Calculations with vdW-DF-C09 in SIESTA gave work function and density of states near the Fermi level for 18 films with (110) faces. The results are listed below. The crystal structures were relaxed beforehand with PBEsol, a different method.

| crystal | crystal structure | film | work function (eV) | DOS within 0.2 eV of the Fermi level (states/eV per atom) |
|---|---|---|---|---|
| Pd(110) | fcc | 21.9 Å | 4.87 | 2.14 |
| NiPt(110) | P4/mmm | 5.7 Å | 5.20 | 1.76 |
| NbV2Pt2Si(110) | – | 8 Å, Nb at the surface | 3.99 | 1.10 |
| VPtSi(110) | – | 8 Å, Si at the surface | 4.45 | 0.87 |
| W5Mo2(110) | C2/m | 8.6 Å | 4.26 | 0.84 |
| TiMoN(110) | I4_1md | 7.4 Å | 3.22 | 0.82 |
| GaCoAgAu(110) | P4mm | 8.2 Å | 4.64 | 0.77 |
| ZrV2Pt2Si(110) | – | 8 Å, Zr at the surface | 3.34 | 0.70 |
| CoPtSiGe(110) | P4mm | 9.3 Å | 4.97 | 0.67 |
| Mn2NiPd(110) | P4/mmm | 4.1 Å | 4.35 | 0.58 |
| TiSi2(110) | Fddd | 8.2 Å | 3.90 | 0.55 |
| MoSiGe(110) | I4mm | 9.2 Å | 4.23 | 0.54 |
| AlNi(110) | – | 14 Å, Al at the surface | 4.68 | 0.49 |
| Al2CoAg(110) | P4/mmm | 8.1 Å | 4.62 | 0.48 |
| Zn2NiCu(110) | Pmmm | 6.3 Å | 4.50 | 0.46 |
| Al5Ni7Ge2(110) | – | 14 Å, Ge at the surface | 4.67 | 0.43 |
| PdPtSiGe(110) | Pmc2_1 | 9.3 Å | 4.80 | 0.35 |
| TaC(110) | rock salt | 9.4 Å | 3.93 | 0.35 |

The work function is largest for NiPt(110) (5.20 eV) and smallest for TiMoN(110) (3.22 eV). The density of states near the Fermi level varies without clear relation to the work function. Compare Pd(110) and PdPtSiGe(110). The work function is 4.87 eV and 4.80 eV, nearly equal. The density of states near the Fermi level is 2.14 states/eV per atom and 0.35 states/eV per atom, clearly different. Of the crystals in the table, 3 contain molybdenum. Mean work function of this group: 3.90 eV. Mean work function of the others: 4.46 eV.